The following table gives calculated formation energy and effective hole mass for 11 crystals that contain scandium. The calculations used PBE and were carried out with VASP.

```
crystal	formation energy (eV/atom)	hole mass (mₑ)
Sc2Al3BiO9 (Cmmm)	-2.5829	0.994
ScAlBi2O6 (Imm2)	-2.1088	1.287
Y2Sc3AlN6 (C2)	-1.6089	0.672
YSc2AlN4 (Cccm)	-1.4971	0.345
YSc3Al2N6 (Cm)	-1.4856	0.466
ScAlGa2N4 (Pm)	-0.9418	2.314
Sc2AlIn2N5 (Imm2)	-0.7782	0.486
ScAl3In4N8 (Cm)	-0.6112	0.496
ScGaInN3 (C2/m)	-0.4689	0.550
SrSc2Si2 (P4mm)	-0.3194	0.836
Sc2GaInCd2C4 (I-42m)	0.6732	0.980
```

No systematic connection between the effective hole mass and the formation energy is apparent in these data. Sc2Al3BiO9 and Sc2GaInCd2C4 have nearly the same effective hole mass (0.994 mₑ and 0.980 mₑ) but clearly different values of the formation energy (-2.5829 eV/atom and 0.6732 eV/atom). For the 8 crystals that contain aluminium, the formation energy averages -1.4518 eV/atom. The other crystals average -0.0384 eV/atom.